# Point defects in crystals that contain aluminium: density of states near the Fermi level and pair interaction energy

For 11 point defects in crystals that contain aluminium, the density of states near the Fermi level and pair interaction energy were calculated with r2SCAN using the unnamed plane-wave code, and the results are collected in the table below.

```
crystal,crystal structure,defect,DOS within 0.4 eV of the Fermi level (states/eV per atom),"pair interaction energy, negative for attraction (eV)"
TaAlCo2,Heusler,"middle pair of Ir dopants, cell of 32 atoms",0.2,-0.04
Mn3Al10,P6_3/mmc,"close pair of Ga dopants, cell of 26 atoms",0.4,-0.03
AlRh,CsCl type,"middle pair of Co dopants, cell of 32 atoms",0.3,-0.01
ThAl2,cubic Laves,"far pair of Zn dopants, cell of 24 atoms",0.8,0.00
Al3Ni2,P-3m1,"middle pair of Cu dopants, cell of 45 atoms",0.2,0.01
ScAl,CsCl type,"middle pair of Au dopants, cell of 32 atoms",0.6,0.01
AlPd,CsCl type,"far pair of Ga dopants, cell of 32 atoms",0.3,0.02
TiAl,P4/mmm,"close pair of Ge dopants, cell of 32 atoms",0.7,0.05
NbAl6W,I4/mmm,"middle pair of Zn dopants, cell of 32 atoms",0.2,0.12
TiAl2,I4_1/amd,"close pair of Ge dopants, cell of 24 atoms",0.5,0.22
AlNi,CsCl type,"middle pair of Si dopants, cell of 32 atoms",0.3,0.35
```

Of the crystals in the table, AlNi (middle pair of Si dopants) has the highest pair interaction energy (0.35 eV) and TaAlCo2 (middle pair of Ir dopants) the lowest pair interaction energy (−0.04 eV). In this table there is no clear relation between the density of states near the Fermi level and the pair interaction energy.